**Results for crystals of four elements: band gaps**

Below are band gaps for 13 crystals of four elements. These are calculated values, obtained with HSE06@PBE in GPAW. All structures had first been relaxed using PBEsol. The mean atomic mass needs no calculation. It is fixed by the formula.

| crystal | mean atomic mass (u) | band gap (eV) |
|---|---|---|
| Al3SbAsP (Imm2) | 51.43 | 1.710 |
| AlB2AsP2 (Imm2) | 30.91 | 0.957 |
| Ta2Sn2Pb4O13 (Imm2) | 77.91 | 2.483 |
| Mg6ZnCdO8 (Cm) | 28.23 | 3.761 |
| Zr2SiGeO8 (C2) | 34.26 | 6.351 |
| Ga5InAs4P2 (R3) | 68.76 | 1.205 |
| CaCdAsI (Pmm2) | 88.58 | 1.720 |
| Al3Ga5In2N10 (Pm) | 39.96 | 1.950 |
| MgZn3Hg2S6 (Cm) | 67.83 | 1.960 |
| Zn3CdSeS3 (R3m) | 60.46 | 2.568 |
| TaNbTl6Se8 (P-43m) | 133.24 | 2.621 |
| Al2Ga2Bi2Se9 (Pbam) | 88.14 | 1.325 |
| HfSi4PbN8 (R3m) | 43.58 | 1.329 |

Knowing the band gap of a crystal here says little about its mean atomic mass. With 1.325 eV and 1.329 eV, the band gaps of Al2Ga2Bi2Se9 and HfSi4PbN8 nearly match. Their mean atomic masses, 88.14 u and 43.58 u, do not. The 3 crystals that contain oxygen have a mean band gap of 4.198 eV. The others have a mean of 1.734 eV.